## Calculated minimum direct gaps of crystals of space group I4_1/a

GPAW was used with HSE06@PBE to calculate the minimum direct gaps of 8 crystals of space group I4_1/a. The table gives the results. The structures used here come from an earlier relaxation with LDA. Unlike the other columns, the mean atomic mass is fixed by the formula. It was not calculated.

```
crystal	mean atomic mass (u)	minimum direct gap (eV)
CaMoO4	33.34	5.2
NaIO4	35.65	4.0
ZrHfO4	55.62	6.2
WPbO4	75.84	4.3
SrAu2O4	77.94	3.4
SrAu2S4	87.11	1.8
SrAu2Se4	113.92	1.0
BaAu2Se4	121.02	1.0
```

Where the minimum direct gap is larger, the mean atomic mass is mostly lower. ZrHfO4 is an exception. Its minimum direct gap is larger than that of CaMoO4, 6.2 eV against 5.2 eV. Yet its mean atomic mass is higher, 55.62 u against 33.34 u. The mean minimum direct gap is 4.6 eV for the 5 crystals that contain oxygen. It is 1.3 eV for the remaining ones.